# The maximum shift of a host atom and maximum atomic spin moment of point defects in crystals that contain selenium

For 11 point defects in crystals that contain selenium, the maximum shift of a host atom and maximum atomic spin moment come from calculations with PBE+D3(BJ) in VASP. The table collects them.

\begin{tabular}{lrrrr}
\hline
crystal & crystal structure & defect & max. shift of a host atom (Å) & max. spin moment of an atom (μB) \\
\hline
NbVSe4 & P-6m2 & Nb vacancy, cell of 23 atoms & 0.07 & 0.815 \\
ZrHfSe4 & P-3m1 & Zr vacancy, cell of 23 atoms & 0.07 & 0.201 \\
TaVSe4 & P-6m2 & Se vacancy (next to 3 V), cell of 23 atoms & 0.72 & 0.001 \\
W4Se5S3 & P3m1 & Se-on-W antisite (site 3 of 4), cell of 36 atoms & 0.19 & 0.025 \\
WMoSeS3 & P3m1 & Se-on-Mo antisite (next to 6 S), cell of 36 atoms & 0.17 & 0.028 \\
Sb2SeSI2 & Pmn2\_1 & Sb-on-S antisite, cell of 24 atoms & 0.21 & 0.127 \\
VMoSe2S2 & P-6m2 & V vacancy, cell of 23 atoms & 0.11 & 0.001 \\
W2SeS3 & P3m1 & W vacancy (site 2 of 4), cell of 35 atoms & 0.12 & 0.015 \\
Al2SeS & R3m & Al interstitial, cell of 29 atoms & 2.62 & 0.020 \\
Ga3InSe3S & P3m1 & S-on-Ga antisite (next to 1 Ga and 3 Se), cell of 32 atoms & 0.47 & 0.261 \\
NbFeSe4 & P-6m2 & Se vacancy (next to 3 Nb), cell of 23 atoms & 0.26 & 1.656 \\
\hline
\end{tabular}

No clear link between the maximum shift of a host atom and the maximum atomic spin moment appears in these results. Of the crystals in the table, 7 contain sulfur. They average 0.068 μB in maximum atomic spin moment. The remaining crystals average 0.668 μB.